This page gives calculated formation energy, density and minimum direct gap for 9 crystals that contain tellurium. The calculations were done in VASP at the HSE06 level.

| crystal | structure | formation energy (eV/atom) | density (g/cm³) | minimum direct gap (eV) |
|---|---|---|---|---|
| GaBiTeO6 | P312 | -1.4036 | 7.2 | 3.81 |
| Ag2HgSiTe3O | Cm | -0.4369 | 6.1 | 1.33 |
| MgAg2SnTe3S | Cc | -0.4664 | 5.2 | 0.86 |
| In2TeSe | Fmmm | -0.4410 | 5.8 | 0.37 |
| ZnHg2PbTe4 | R3m | -0.3232 | 6.8 | 0.84 |
| Ca5TeSe4 | I4/m | -2.1196 | 3.9 | 3.35 |
| AlGaAg2Te4 | Pc | -0.4517 | 5.5 | 1.50 |
| ScAuTe2 | R-3m | -0.9032 | 6.3 | 1.64 |
| Li2SiTe3 | Imm2 | -0.6120 | 4.0 | 0.92 |

- In terms of formation energy, Ca5TeSe4 sits at the low end with -2.1196 eV/atom and ZnHg2PbTe4 at the high end with -0.3232 eV/atom.
- There is a rough trend that the minimum direct gap is smaller where the formation energy is higher.
- Ag2HgSiTe3O and MgAg2SnTe3S do not follow this. The formation energy of Ag2HgSiTe3O is higher (-0.4369 eV/atom versus -0.4664 eV/atom), but its minimum direct gap of 1.33 eV is larger than the 0.86 eV of MgAg2SnTe3S.

Not every crystal in this list is necessarily one that can be made, since calculations of this kind don't show that, and some exist only on paper.